## Calculated bulk modulus, shear modulus and density of crystals of space group R3m

The table below lists the bulk modulus, shear modulus and density of 10 crystals of space group R3m, which we calculate with PET-OMat-S in UPET 0.3.1.

| crystal | bulk modulus (GPa) | shear modulus (GPa) | density (g/cm³) |
|---|---|---|---|
| TaSiC2 | 192.76 | 88.5 | 7.799 |
| LiFe6Si3Ge | 164.76 | 66.1 | 6.246 |
| ZrNbSiC | 156.07 | 37.6 | 6.085 |
| Ga3In4N7 | 132.58 | 67.5 | 6.390 |
| GaB3SbN3 | 75.04 | 36.5 | 3.572 |
| Zn4CdS5 | 64.88 | 29.1 | 4.160 |
| KVS2 | 55.69 | 13.9 | 3.064 |
| MgCd4SeS4 | 51.36 | 17.1 | 4.307 |
| Si3Sn5 | 45.85 | 28.9 | 4.678 |
| BeCd4Te4Se | 39.06 | 15.0 | 5.400 |

TaSiC2 has the highest density in the table, 7.799 g/cm³, and KVS2 has the lowest, 3.064 g/cm³. The shear modulus and the density largely go together: a higher shear modulus usually comes with a higher density. The tendency does not hold for GaB3SbN3 and BeCd4Te4Se. With 36.5 GPa against 15.0 GPa, GaB3SbN3 has the higher shear modulus, yet its density is lower: 3.572 g/cm³ against 5.400 g/cm³. The 3 crystals that contain sulfur have a mean density of 3.844 g/cm³, the others a mean of 5.739 g/cm³.